### Computed electron affinity, mean nearest-neighbour distance and minimum direct gap of some films with (100) faces that contain sulfur

Calculations with r2SCAN in VASP 6.6.1 give the electron affinity, mean nearest-neighbour distance and minimum direct gap of the 8 films with (100) faces that contain sulfur collected in the table.

| crystal | crystal structure | film | electron affinity (eV) | mean nearest-neighbour distance (Å) | minimum direct gap (eV) |
|---|---|---|---|---|---|
| CdHgS2(100) | Pmn2_1 | 8.5 Å | 4.442 | 2.492 | 1.71 |
| CaSO4(100) | Cmcm | 3.5 Å | 1.591 | 1.623 | 5.89 |
| BPS4(100) | I-4 | 7.9 Å | 3.510 | 1.933 | 2.43 |
| ZrSO(100) | P4/nmm | 9.0 Å | 4.239 | 2.300 | 1.94 |
| ZrS2(100) | Pca2_1 | 9.6 Å | 2.959 | 2.467 | 1.68 |
| Li2GePbS4(100) | I-42m | 13.0 Å | 4.183 | 2.368 | 2.40 |
| TlS(100) | I4/mcm | 3.8 Å | 4.328 | 2.729 | 1.59 |
| Zn2CdSeS2(100) | I-4m2 | 5.9 Å | 3.673 | 2.358 | 2.26 |

There is a tendency for mean nearest-neighbour distance and electron affinity to go together: a larger mean nearest-neighbour distance generally comes with a larger electron affinity. Not every pair fits, however. For ZrS2(100) and ZrSO(100) the mean nearest-neighbour distance is 2.467 Å and 2.300 Å, and the electron affinity is 2.959 eV and 4.239 eV, so the larger mean nearest-neighbour distance here goes with the smaller electron affinity. Compare CdHgS2(100) and ZrS2(100). Their mean nearest-neighbour distance is almost equal, at 2.492 Å and 2.467 Å, whereas the electron affinity is 4.442 eV for the one and 2.959 eV for the other.